## Band gap and electron affinity of sheets that contain bismuth, computed values

The table below lists the band gap and electron affinity of 9 sheets that contain bismuth, all calculated with LDA in CP2K.

| crystal | form | band gap (eV) | electron affinity (eV) |
|---|---|---|---|
| BiSbCl6 | single layer | 2.7 | 4.64 |
| BiI3 | 3 layers | 2.3 | 4.19 |
| Bi3SbTe4Se2 | single layer | 0.8 | 4.77 |
| Bi2Te3 | parallel, Te over Te | 0.7 | 4.58 |
| Bi3SbTeSe5 | single layer | 0.7 | 5.07 |
| Bi3SbSe6 | single layer | 0.7 | 5.13 |
| Bi2Sb2Se3S3 | single layer | 0.5 | 5.23 |
| MnBi2Te2Se2 | 2 layers | 0.5 | 4.63 |
| MnBiSbTe4 | single layer | 0.5 | 4.20 |

- Across these entries, the electron affinity does not follow the band gap in any recognizable way.
- Of all the crystals in the table, Bi2Sb2Se3S3 shows the largest electron affinity (5.23 eV) and BiI3 the smallest (4.19 eV).
- The 5 crystals that contain selenium have a mean electron affinity of 4.97 eV, while the remaining ones average 4.40 eV.